### Density and volume per atom for a set of crystals that contain indium

The values of density and volume per atom below were calculated, not measured. They cover 10 crystals that contain indium and were obtained with PBE in VASP.

```
crystal,structure,density (g/cm³),volume per atom (Å³)
AlGaIn2N4,Aem2,5.91,13.4
In4SbAsP2,Pm,5.02,29.7
InP,Immm,5.70,21.3
BaSrIn4P4,P-3m1,4.81,27.9
TaInO4,P-4m2,8.58,11.6
AlInO3,Imma,6.12,10.3
AlIn5Sb3N3,Pm,5.62,24.8
Sr2LiInSb2,Pmn2_1,4.82,31.0
AlGa3InN5,Imm2,5.68,12.3
In2CuSbS2,I-4m2,5.04,26.3
```

- The highest density belongs to TaInO4. The lowest belongs to BaSrIn4P4.
- On the whole, the volume per atom drops as the density rises.
- AlGaIn2N4 and AlGa3InN5 go against the tendency. The density is higher for AlGaIn2N4, at 5.91 g/cm³ against 5.68 g/cm³. Its volume per atom is still larger, at 13.4 Å³ against 12.3 Å³.
- AlGaIn2N4 is denser than AlGa3InN5, although its volume per atom is larger. Its atoms are heavier on average, at 48 u against 42 u. Density is mean atomic mass over volume per atom, so the heavier atoms account for the difference.
- InP and AlGa3InN5 have nearly the same density, 5.70 g/cm³ and 5.68 g/cm³. Their volume per atom differs clearly: 21.3 Å³ against 12.3 Å³.
- Averaged over the 4 crystals that contain antimony, the density is 5.12 g/cm³. The remaining crystals give 6.13 g/cm³.